## Calculated maximum shift of a host atom and maximum gap near the Fermi level of sulfur vacancies

Calculated maximum shift of a host atom and maximum gap near the Fermi level for 10 sulfur vacancies. Method: rev-vdW-DF2. Code: VASP.

```
crystal,crystal structure,defect,max. shift of a host atom (Å),max. gap near the Fermi level (eV)
ZnCdHgS3,C2,"S vacancy (site 2 of 4), cell of 23 atoms",1.640,1.05
Hg2SO4,P2/c,"S vacancy, cell of 27 atoms",1.458,1.14
MnC2S2N2,P-1,"S vacancy, cell of 27 atoms",0.676,0.88
SbSI,Pnma,"S vacancy, cell of 23 atoms",0.462,1.37
GeSnSeS,Pm,"S vacancy (next to 3 Sn), cell of 31 atoms",0.439,0.29
MnPS3,C2/m,"S vacancy (site 1 of 2), cell of 29 atoms",0.305,0.76
WMo3Te4S4,Pm,"S vacancy (site 1 of 4), cell of 23 atoms",0.130,0.26
W3Se2S4,Cm,"S vacancy (site 3 of 4), cell of 26 atoms",0.084,0.63
W3MoS8,Pmm2,"S vacancy (site 4 of 4), cell of 23 atoms",0.040,0.24
MoS2,P6_3/mmc,"S vacancy, cell of 23 atoms",0.038,0.26
```

Trend: larger maximum gap near the Fermi level, larger maximum shift of a host atom. It holds for most rows, not all. The S vacancy in SbSI and the S vacancy in ZnCdHgS3 go against this. Maximum gap near the Fermi level: 1.37 eV for the S vacancy in SbSI, 1.05 eV for the S vacancy in ZnCdHgS3. Maximum shift of a host atom: 0.462 Å for the S vacancy in SbSI, 1.640 Å for the S vacancy in ZnCdHgS3. So the S vacancy in SbSI has the larger maximum gap near the Fermi level but the smaller maximum shift of a host atom.

Split the table. The 3 crystals that contain molybdenum have a mean maximum gap near the Fermi level of 0.25 eV. The remaining ones have 0.87 eV. The maximum gap near the Fermi level of the S vacancy in SbSI is the largest here, 1.37 eV. That of the S vacancy in W3MoS8 is the smallest, 0.24 eV.